The table that follows reports the longitudinal speed of sound, transverse speed of sound, minimum optical phonon frequency and maximum zone-centre phonon frequency without LO shift of 12 crystals that contain strontium, each calculated with SevenNet-0+D3(BJ) in SevenNet.

<table>
<tr><th>crystal</th><th>structure</th><th>longitudinal speed of sound (km/s)</th><th>transverse speed of sound (km/s)</th><th>min. optical phonon at Γ (cm⁻¹)</th><th>max. phonon at Γ, no LO shift (cm⁻¹)</th></tr>
<tr><td>SrCaHf2O6</td><td>P4/mmm</td><td>6.4</td><td>3.57</td><td>-126.6</td><td>818</td></tr>
<tr><td>Sr2ZrTiO6</td><td>Amm2</td><td>6.2</td><td>2.99</td><td>62.7</td><td>762</td></tr>
<tr><td>Sr3Ca2O5</td><td>C2/m</td><td>6.1</td><td>3.61</td><td>108.8</td><td>422</td></tr>
<tr><td>Sr2TaInO6</td><td>P4/mmm</td><td>6.1</td><td>3.26</td><td>-93.9</td><td>798</td></tr>
<tr><td>Sr2NiSeO6</td><td>I4/m</td><td>6.0</td><td>3.05</td><td>34.6</td><td>726</td></tr>
<tr><td>SrHf2PbO6</td><td>Imm2</td><td>5.5</td><td>2.95</td><td>41.1</td><td>795</td></tr>
<tr><td>Sr2ZnTeO6</td><td>C2/m</td><td>5.3</td><td>2.44</td><td>57.8</td><td>703</td></tr>
<tr><td>Sr2CdTeO6</td><td>C2/m</td><td>5.1</td><td>2.31</td><td>76.3</td><td>698</td></tr>
<tr><td>SrZnNF</td><td>P4/nmm</td><td>4.5</td><td>2.31</td><td>53.2</td><td>535</td></tr>
<tr><td>SrLi3ScTe4</td><td>P-43m</td><td>3.1</td><td>1.32</td><td>33.5</td><td>342</td></tr>
<tr><td>Sr2ZnBiP</td><td>P2_1/m</td><td>3.1</td><td>1.60</td><td>31.0</td><td>360</td></tr>
<tr><td>SrLi3GaTe4</td><td>P-43m</td><td>3.0</td><td>1.56</td><td>32.0</td><td>362</td></tr>
</table>

The values of the transverse speed of sound span from 1.32 km/s, found for SrLi3ScTe4, to 3.61 km/s, found for Sr3Ca2O5. The longitudinal speed of sound and the transverse speed of sound largely move together, so a higher longitudinal speed of sound mostly comes with a higher transverse speed of sound. Compare Sr2ZrTiO6 with Sr3Ca2O5. The longitudinal speed of sound is higher for Sr2ZrTiO6 (6.2 km/s against 6.1 km/s), but the transverse speed of sound of Sr2ZrTiO6 is lower (2.99 km/s against 3.61 km/s). A negative entry among the phonon frequencies listed here denotes an imaginary frequency, and its presence shows that the crystal is not stable in the given structure.